# Summary of formation energy, mean nearest-neighbour distance, bulk modulus and Young's modulus for crystals of space group I4mm that contain platinum

Below are the formation energy, mean nearest-neighbour distance, bulk modulus and Young's modulus of 16 crystals of space group I4mm that contain platinum. All values were calculated with MACE-MPA-0 in MACE.

```
crystal,formation energy (eV/atom),mean nearest-neighbour distance (Å),bulk modulus (GPa),Young's modulus (GPa)
YZnPt,-0.785,2.871,92.3,53.2
ScNiPtSi2,-0.771,2.430,136.0,68.7
CoPtRuSi6,-0.409,2.382,155.6,70.7
SmNiPtSi2,-0.870,2.493,115.8,96.5
CoNiPtSi6,-0.416,2.352,159.9,102.7
LuNiPtSi2,-0.830,2.459,149.4,114.8
Pt4SiGe3,-0.424,2.485,159.1,115.8
Au6Pt6WMo3,0.222,2.800,188.5,123.2
Au3Pt3WMo,0.256,2.807,195.8,126.5
Au6Pt6W3Mo,0.289,2.810,198.7,130.2
CoPdPt2Si2Ge2,-0.360,2.435,164.3,134.5
NiPt3Si4,-0.547,2.399,195.1,182.3
PdPt3Si4,-0.585,2.424,183.2,183.5
CoCuPt,-0.001,2.579,174.9,204.0
FeCoPt,-0.087,2.558,196.6,218.1
Fe2Co6Ni6PdPt,-0.013,2.514,195.2,245.5
```

Crystals with a higher bulk modulus mostly had a higher formation energy as well. This did not hold for NiPt3Si4 and CoPdPt2Si2Ge2. NiPt3Si4 had a higher bulk modulus (195.1 GPa, against 164.3 GPa for CoPdPt2Si2Ge2), and yet its formation energy was lower: −0.547 eV/atom against −0.360 eV/atom.